Results for point defects in crystals that contain gallium: outward shift of the neighbours and maximum shift of a host atom

We calculated the outward shift of the neighbours and maximum shift of a host atom of 11 point defects in crystals that contain gallium with PBEsol, running VASP, and the values are set out in the table below.

| crystal | crystal structure | defect | mean outward shift of neighbours (Å) | max. shift of a host atom (Å) |
|---|---|---|---|---|
| Ga3AsP2 | P3m1 | P-on-Ga antisite (next to 3 As and 1 P), cell of 24 atoms | 0.01 | 0.080 |
| AlGaIn2O6 | P-6m2 | In-on-Ga antisite, cell of 40 atoms | 0.12 | 0.126 |
| Al5GaSb6 | Pm | Ga-on-Sb antisite (site 3 of 6), cell of 24 atoms | −0.11 | 0.128 |
| Al2GaAs3 | P3m1 | As-on-Ga antisite, cell of 24 atoms | 0.12 | 0.136 |
| GaP | zinc blende | Ga vacancy, cell of 31 atoms | −0.15 | 0.152 |
| AlGa4InP6 | Cm | Ga-on-P antisite (site 2 of 6), cell of 24 atoms | 0.07 | 0.164 |
| GaIn2P3 | I-4m2 | Ga-on-P antisite (next to 2 Ga and 2 In), −1% biaxial strain in the (001) plane, cell of 30 atoms | 0.04 | 0.225 |
| GaAlP2 | Cm | P vacancy (site 3 of 6), cell of 35 atoms | −0.22 | 0.317 |
| Al4Ga4AsP7 | P3m1 | P vacancy (site 3 of 7), cell of 47 atoms | −0.22 | 0.359 |
| Al2GaSb3 | P3m1 | Ga vacancy (site 2 of 2), cell of 35 atoms | −0.36 | 0.374 |
| AlGa2Sb3 | I-4m2 | Sb vacancy (next to 4 Ga), −1% biaxial strain in the (001) plane, cell of 29 atoms | −0.42 | 0.427 |

Crystals with a larger outward shift of the neighbours tended to have a smaller maximum shift of a host atom. An exception was found in the As-on-Ga antisite in Al2GaAs3 and the P-on-Ga antisite in Ga3AsP2. Although the outward shift of the neighbours was larger for the As-on-Ga antisite in Al2GaAs3 (0.12 Å) than for the P-on-Ga antisite in Ga3AsP2 (0.01 Å), the maximum shift of a host atom of the As-on-Ga antisite in Al2GaAs3 was larger: 0.136 Å against 0.080 Å.

Similarly, the Ga-on-P antisite in AlGa4InP6 showed a larger outward shift of the neighbours than the Ga-on-Sb antisite in Al5GaSb6 (0.07 Å and −0.11 Å, respectively) and nevertheless a maximum shift of a host atom that was larger (0.164 Å and 0.128 Å). Among the crystals of the table, the Sb vacancy in AlGa2Sb3 had the largest maximum shift of a host atom, at 0.427 Å, and the P-on-Ga antisite in Ga3AsP2 the smallest, at 0.080 Å.